Listed here are 7 crystals that contain sodium with their density, band gap and mean nearest-neighbour distance, all calculated with PBE using GPAW.

| crystal | density (g/cm³) | band gap (eV) | mean nearest-neighbour distance (Å) |
|---|---|---|---|
| NaCuSn (P6_3/mmc) | 5.6 | 0.0 | 2.869 |
| Cs2NaLaF6 (Fm-3m) | 4.3 | 6.6 | 2.538 |
| NaAgPdH4 (P4_2/mmc) | 4.9 | 1.1 | 1.868 |
| KNa3H4 (Pm-3m) | 1.4 | 3.0 | 2.547 |
| K3NaAu8 (P3m1) | 10.2 | 0.0 | 3.039 |
| NaInS2 (R-3m) | 3.9 | 1.8 | 2.727 |
| NaSc2NbO6 (P4mm) | 3.8 | 1.9 | 2.017 |

The band gaps and densities broadly run in opposite directions: crystals with a larger band gap mostly show a lower density. The tendency does not hold for Cs2NaLaF6 and NaSc2NbO6. Here the crystal with the larger band gap, Cs2NaLaF6 (6.6 eV against 1.9 eV), has the higher density (4.3 g/cm³ against 3.8 g/cm³). With PBE, calculated band gaps tend to fall below the measured values.